Crystals that contain lead compared by effective electron mass, formation energy and band gap

This entry covers 10 crystals that contain lead. Their effective electron mass, formation energy and band gap were calculated with PBEsol, using CP2K. The column of mean atomic mass comes from the formula, not from the calculations.

| crystal | structure | electron mass (mₑ) | formation energy (eV/atom) | band gap (eV) | mean atomic mass (u) |
|---|---|---|---|---|---|
| BaZr2PbO6 | I-42m | 0.4 | −2.9734 | 3.2 | 62 |
| CaHf2PbO6 | P4mm | 0.5 | −3.0378 | 2.9 | 70 |
| CaZrTiPbO6 | F-43m | 0.6 | −2.8375 | 2.4 | 48 |
| HfSnPb2O6 | P4mm | 0.3 | −1.9755 | 2.3 | 81 |
| SrTi2PbO6 | Fm-3m | 0.6 | −2.8422 | 1.8 | 49 |
| InPbI3 | Cmcm | 0.3 | −0.7345 | 1.6 | 141 |
| Ti2SnPb3O9 | Pmm2 | 0.6 | −2.0458 | 1.6 | 65 |
| SnPbBr2O | Immm | 0.4 | −1.0901 | 1.3 | 100 |
| Hg2Pb6Se5S3 | Pm | 0.2 | −0.4389 | 0.6 | 133 |
| Si3PbC4 | P3m1 | 0.3 | 0.4278 | 0.5 | 42 |

A larger band gap usually goes with a lower formation energy here. This is a tendency, not a strict rule. Compare BaZr2PbO6 with CaHf2PbO6. The band gap of BaZr2PbO6 is larger, at 3.2 eV versus 2.9 eV. Its formation energy, at −2.9734 eV/atom versus −3.0378 eV/atom, is higher all the same. Averaged over the 7 crystals that contain oxygen, the band gap is 2.2 eV. Averaged over all others, it is 0.9 eV.